### Table of maximum atomic spin moment and density of states near the Fermi level for films with (11-20) faces

Listed below are 10 films with (11-20) faces with their maximum atomic spin moment and density of states near the Fermi level, calculated in GPAW at the PBE level.

| crystal | crystal structure | film | max. spin moment of an atom (μB) | DOS within 0.2 eV of the Fermi level (states/eV per atom) |
|---|---|---|---|---|
| CoRh2(11-20) | – | 8 Å, Co at the surface | 2.071 | 1.84 |
| CoRh(11-20) | R-3m | 7.9 Å | 1.989 | 1.46 |
| AlCoCu(11-20) | P3m1 | 5.3 Å | 1.495 | 0.87 |
| Ni2Au5Pd3(11-20) | – | 7 Å, Ni at the surface | 0.869 | 0.83 |
| FeCoNi(11-20) | P3m1 | 6.0 Å | 2.791 | 1.01 |
| MnCrTe2(11-20) | P-3m1 | 8.4 Å | 3.769 | 0.58 |
| Co2Rh(11-20) | CdI2 type | 6.5 Å | 1.942 | 1.33 |
| CoCu(11-20) | R-3m | 5.0 Å | 1.870 | 1.03 |
| Ta2VN3(11-20) | – | 9 Å, V at the surface | 1.225 | 0.30 |
| Zr3Hf2Fe(11-20) | – | 10 Å, Fe at the surface | 1.205 | 1.11 |

No consistent trend connects the density of states near the Fermi level with the maximum atomic spin moment here. The maximum atomic spin moment ranges from 0.869 μB for Ni2Au5Pd3(11-20) to 3.769 μB for MnCrTe2(11-20).